### Films with (0001) faces and their density of states near the Fermi level and surface energy

We calculated density of states near the Fermi level and surface energy for 15 films with (0001) faces with PBE, using Quantum ESPRESSO, and put the results in the table below.

```
crystal         crystal structure    film  DOS within 0.2 eV of the Fermi level (states/eV per atom)  surface energy (J/m²)
In(0001)                     R-3m  14.2 Å                                                        0.5                    0.3
PdPt3Bi8(0001)                R-3   3.9 Å                                                        0.3                    0.3
Li2AgP(0001)             P6_3/mmc  15.3 Å                                                        0.1                    0.4
CuAu2(0001)                 P-3m1  13.4 Å                                                        0.3                    0.6
Ag(0001)                      hcp  12.0 Å                                                        0.3                    0.7
In3Ni2(0001)                P-3m1  10.7 Å                                                        0.5                    1.0
Sc3Cd(0001)              P6_3/mmc  10.4 Å                                                        1.9                    1.2
Hf3Sb(0001)              P6_3/mmc   5.2 Å                                                        1.1                    1.2
Hf(0001)                      hcp   7.6 Å                                                        1.8                    1.8
Zr(0001)                   P6/mmm   5.2 Å                                                        1.6                    2.1
Co(0001)                      hcp  10.1 Å                                                        1.0                    2.1
Tc(0001)                      hcp  13.2 Å                                                        0.8                    2.2
TaSi2(0001)                P6_222   6.6 Å                                                        0.9                    2.3
NbCo3(0001)              P6_3/mmc   4.1 Å                                                        1.9                    2.6
Ta2NbCo9(0001)              P-3m1   6.3 Å                                                        1.7                    2.8
```

Take the 3 crystals that contain cobalt: mean surface energy 2.5 J/m². The others: mean surface energy 1.2 J/m². There's a general trend here: the higher the density of states near the Fermi level, the higher the surface energy, more or less. Sc3Cd(0001) and TaSi2(0001) don't follow the trend. The density of states near the Fermi level of Sc3Cd(0001) is 1.9 states/eV per atom, that of TaSi2(0001) 0.9 states/eV per atom, yet Sc3Cd(0001) has the lower surface energy: 1.2 J/m² against 2.3 J/m².